The table below collects the mean nearest-neighbour distance and maximum zone-centre phonon frequency without LO shift for 9 crystals that contain sulfur. Every value comes from an rVV10 calculation carried out in the unnamed code.

```
crystal,mean nearest-neighbour distance (Å),"max. phonon at Γ, no LO shift (cm⁻¹)"
PbS (P4/nmm),2.890,159.19
HfTeS (P3m1),2.715,268.98
Pt2SeS3 (P3m1),2.463,314.41
ZnPbS2 (P-6m2),2.497,324.75
MoSeS (P3m1),2.495,358.62
MoS2 (R3m),2.435,440.53
Sn3Se2S4 (P-3m1),2.667,314.78
ZnS (rock salt),2.573,32.79
NbReMo2S8 (P-6m2),2.449,431.20
```

The mean nearest-neighbour distance is largest for PbS, with 2.890 Å, and smallest for MoS2, with 2.435 Å. Across the table, crystals with a higher maximum zone-centre phonon frequency without LO shift tend to have a smaller mean nearest-neighbour distance, although the trend is not strict. Set against ZnS, HfTeS breaks the pattern: with 268.98 cm⁻¹ its maximum zone-centre phonon frequency without LO shift is higher than the 32.79 cm⁻¹ of ZnS, but with 2.715 Å its mean nearest-neighbour distance is larger than the 2.573 Å of ZnS.